### Maximum atomic spin moment and volume per atom of crystals that contain erbium

Listed here are 9 crystals that contain erbium together with their maximum atomic spin moment and volume per atom. The values come from PBEsol calculations run in the unnamed plane-wave code.

```
crystal     structure  max. spin moment of an atom (μB)  volume per atom (Å³)
ErVC2            R-3m                              2.73                11.113
ErTaC2           R-3m                              2.76                12.371
ErGa3      Cu3Au type                              2.51                18.047
ErNiSb   half-Heusler                              2.66                20.360
LiErSe2          R-3m                              2.72                21.889
CsErS4         P4/nbm                              2.69                24.285
ThErAu2          Pmma                              2.50                24.395
ErMg2        P6_3/mmc                              2.42                26.122
CsErSe4        P4/nbm                              2.64                28.181
```

Of all entries, ErVC2 shows the smallest volume per atom, 11.113 Å³, while CsErSe4 shows the largest, 28.181 Å³. As a rule, the maximum atomic spin moment is smaller where the volume per atom is larger, though the trend is not strict.

One exception is CsErS4. Its volume per atom of 24.285 Å³ is larger than the 18.047 Å³ of ErGa3, but its maximum atomic spin moment, 2.69 μB, is larger than that of ErGa3, 2.51 μB. CsErSe4 and ThErAu2 also run against the tendency: CsErSe4 has the larger volume per atom (28.181 Å³ against 24.395 Å³), yet its maximum atomic spin moment is larger (2.64 μB against 2.50 μB).